Calculations with PBEsol in VASP gave the maximum shift of a host atom and outward shift of the neighbours for 10 point defects in crystals that contain aluminium, which are tabulated below.

```
crystal    crystal structure                                      defect  max. shift of a host atom (Å)  mean outward shift of neighbours (Å)
GaAlSb2                P-4m2         Sb-on-Al antisite, cell of 32 atoms                            0.3                                   0.3
AlIn5Pt3                P3m1                Al vacancy, cell of 35 atoms                            0.3                                   0.2
Al2TeSe                    –  Te-on-Se antisite, sheet, cell of 36 atoms                            0.1                                   0.1
Al3Ni2Cu                P4mm         Ni-on-Cu antisite, cell of 24 atoms                            0.1                                   0.0
AlPtMo6                 Pm-3                Mo vacancy, cell of 31 atoms                            0.1                                   0.0
AlCu                    C2/m  Cu vacancy (site 2 of 3), cell of 29 atoms                            0.3                                   0.0
V3Al3N8                  P-6  N vacancy (next to 3 Al), cell of 27 atoms                            0.1                                  -0.1
V2AlC               P6_3/mmc          C-on-Al antisite, cell of 32 atoms                            0.1                                  -0.1
Al2AsP                 P-4m2   P vacancy (site 1 of 2), cell of 23 atoms                            0.8                                  -0.1
Al4BSbAs4               Imm2  Al vacancy (site 2 of 4), cell of 29 atoms                            0.5                                  -0.4
```

Among these crystals, the outward shift of the neighbours was largest for the Sb-on-Al antisite in GaAlSb2, with 0.3 Å, and smallest for the Al vacancy in Al4BSbAs4, with -0.4 Å. Within this set of crystals, the maximum shift of a host atom showed no clear dependence on the outward shift of the neighbours.